### Sheets that contain oxygen: band gap and mean nearest-neighbour distance

The table below lists the band gap and mean nearest-neighbour distance of 14 sheets that contain oxygen, all calculated with PBE in SIESTA 5.4.2.

| crystal | band gap (eV) | mean nearest-neighbour distance (Å) |
|---|---|---|
| FeNiO4 | 0.0 | 1.881 |
| Pb2SO | 1.3 | 2.653 |
| CrFeO4 | 0.0 | 1.902 |
| NiSn3O4 | 0.3 | 2.031 |
| NiO | 0.0 | 1.918 |
| ReWO6 | 0.0 | 1.817 |
| Ni3SnO4 | 0.0 | 1.928 |
| MgO | 3.2 | 2.010 |
| GeSnSeO3 | 1.8 | 2.116 |
| MgSn5O6 | 2.8 | 2.183 |
| ZnSn5O6 | 2.7 | 2.180 |
| FeCuO4 | 0.0 | 1.860 |
| CuSnO2 | 0.0 | 2.046 |
| Pb4SO3 | 1.5 | 2.427 |

The largest mean nearest-neighbour distance in the table belongs to Pb2SO (2.653 Å). The smallest mean nearest-neighbour distance belongs to ReWO6 (1.817 Å). Crystals with a larger mean nearest-neighbour distance tend to have a larger band gap as well, though there are exceptions. Counterexample: Pb2SO, mean nearest-neighbour distance 2.653 Å, band gap 1.3 eV, against MgO, mean nearest-neighbour distance 2.010 Å, band gap 3.2 eV. The mean nearest-neighbour distance is larger for Pb2SO, the band gap smaller. The mean nearest-neighbour distance of NiSn3O4 is 2.031 Å, almost the same as the 2.010 Å of MgO. Their band gap values are clearly apart, though, at 0.3 eV and 3.2 eV.